### Elastic constant C33 and lattice parameter a of crystals of space group P-3m1 that contain gold from calculation

The following table gives the elastic constant C33 and lattice parameter a for 10 crystals of space group P-3m1 that contain gold. These values come from SevenNet-0 calculations carried out in SevenNet.

| crystal | C33 (GPa) | a (Å) |
|---|---|---|
| AgAuPd2Sn2 | 140.40 | 4.7745 |
| ScGaAu2S4 | 236.24 | 3.7555 |
| ScGaAu2Se4 | 212.82 | 3.9674 |
| ScGaAu2O4 | 371.29 | 3.1660 |
| AgAu5Sn6 | 91.15 | 4.3267 |
| In8Cu5Au3 | 115.43 | 4.2685 |
| CuAuSn2 | 102.79 | 4.2722 |
| Cu5Au3Sn8 | 103.74 | 4.2529 |
| Au3Bi2 | 80.64 | 4.6829 |
| CoAu5Sn6 | 103.23 | 4.2225 |

The largest lattice parameter a in the set belongs to AgAuPd2Sn2, at 4.7745 Å, while ScGaAu2O4 has the smallest lattice parameter a, at 3.1660 Å. A higher elastic constant C33 is, in most cases, accompanied by a smaller lattice parameter a.

The trend does not hold for AgAuPd2Sn2 and CuAuSn2. Although the elastic constant C33 of AgAuPd2Sn2 is higher (140.40 GPa compared with 102.79 GPa), its lattice parameter a is larger, at 4.7745 Å against 4.2722 Å. The comparison of In8Cu5Au3 with CoAu5Sn6 gives another counterexample. Of the two, In8Cu5Au3 has the higher elastic constant C33, 115.43 GPa against 103.23 GPa. Its lattice parameter a, however, is larger than that of CoAu5Sn6, 4.2685 Å against 4.2225 Å. Along the series ScGaAu2O4 3.1660 Å, ScGaAu2S4 3.7555 Å, ScGaAu2Se4 3.9674 Å, each step down the group raises the lattice parameter a.